# Crystals that contain lanthanum, calculated shortest interatomic distance and density

The following values of shortest interatomic distance and density were calculated for 9 crystals that contain lanthanum with r2SCAN, using the unnamed code. The mean atomic mass in the table is taken from the chemical formula, not from the calculations.

```
crystal                    shortest distance (Å)  density (g/cm³)  mean atomic mass (u)
LaAs (CsCl type)                           3.242             6.77                106.92
La2O3 (P-3m1)                              2.366             6.59                 65.16
LaAs (rock salt)                           3.101             5.96                106.92
LaBi (rock salt)                           3.331             7.81                173.94
LaAlO3 (cubic perovskite)                  1.893             6.54                 42.78
La3In (Cu3Au type)                         3.588             6.75                132.89
LaAlO3 (R-3c)                              1.903             6.52                 42.78
La3PbC (Pm-3m)                             2.620             7.34                127.19
LaMg (CsCl type)                           3.446             4.30                 81.61
```

At 7.81 g/cm³, the density of LaBi is the highest in the set. That of LaMg, 4.30 g/cm³, is the lowest. In most cases, a higher density goes with a higher mean atomic mass. The tendency does not hold for La2O3 and LaAs (rock salt). The density of La2O3 is higher, 6.59 g/cm³ against 5.96 g/cm³, but its mean atomic mass, 65.16 u, is lower than that of LaAs (rock salt), 106.92 u. LaAs (rock salt) is the less dense of the two, although its atoms are heavier than those of La2O3. The reason is the volume per atom, which is 29.8 Å³ for LaAs (rock salt) against 16.4 Å³ for La2O3. Likewise, LaAlO3 (cubic perovskite) has a higher density than LaMg (6.54 g/cm³ and 4.30 g/cm³, respectively), while the mean atomic mass of LaAlO3 (cubic perovskite) (42.78 u) is lower than that of LaMg (81.61 u). The lower density of LaMg compared with LaAlO3 (cubic perovskite), despite its heavier atoms, follows from the larger volume per atom: 31.5 Å³ for LaMg and 10.9 Å³ for LaAlO3 (cubic perovskite).